For 7 crystals that contain selenium, we calculated the formation energy, density and minimum direct gap with HSE06, using VASP. The results are collected in the table that follows.

\begin{tabular}{lrrr}
\hline
crystal & formation energy (eV/atom) & density (g/cm³) & minimum direct gap (eV) \\
\hline
Ga4CdSb4Se (R3m) & -0.3429 & 5.50 & 0.77 \\
ZnSnPbSe3 (P3m1) & -0.4780 & 5.29 & 1.71 \\
GaCdSbSe (R3m) & -0.4901 & 5.49 & 0.89 \\
CdCu2SnSe4 (I-4) & -0.4983 & 5.62 & 0.74 \\
Zn3CdSe4 (P-4m2) & -0.8308 & 5.29 & 2.02 \\
Sr2HfSe4 (I4/mmm) & -1.8071 & 5.42 & 1.24 \\
Sr2CaSe3 (P-3m1) & -2.2391 & 4.28 & 3.82 \\
\hline
\end{tabular}

On the whole, the minimum direct gap and the density move in opposite directions: where the minimum direct gap is larger, the density is usually lower.